Crystals of space group Pmm2 and their calculated minimum direct gaps

For 7 crystals of space group Pmm2, the table gives the minimum direct gaps as obtained from SCAN calculations carried out with GPAW. The atomic positions and cell shapes had already been relaxed with r2SCAN before the present calculations. The mean atomic mass in the table is not a result of the calculations but follows directly from the chemical formula.

| crystal | mean atomic mass (u) | minimum direct gap (eV) |
|---|---|---|
| LiTi2AlO6 | 23 | 3.448 |
| Ta2O5 | 63 | 3.124 |
| LiHf2AlO6 | 49 | 3.111 |
| MgZnPI | 62 | 2.495 |
| Al4Sb3P | 63 | 0.929 |
| Zn2Cd2Te2SeS | 90 | 0.831 |
| Ga3In3As5P | 80 | 0.284 |

The minimum direct gap ranges from 0.284 eV for Ga3In3As5P to 3.448 eV for LiTi2AlO6. As a rule, though not always, a crystal with a larger minimum direct gap has a lower mean atomic mass. Ta2O5 and MgZnPI show that the rule can fail. The minimum direct gap is larger for Ta2O5 (3.124 eV) than for MgZnPI (2.495 eV), whereas the mean atomic mass is higher for Ta2O5 (63 u) than for MgZnPI (62 u). Among the entries, 3 crystals contain oxygen. Their minimum direct gap averages 3.228 eV, while the others average 1.135 eV.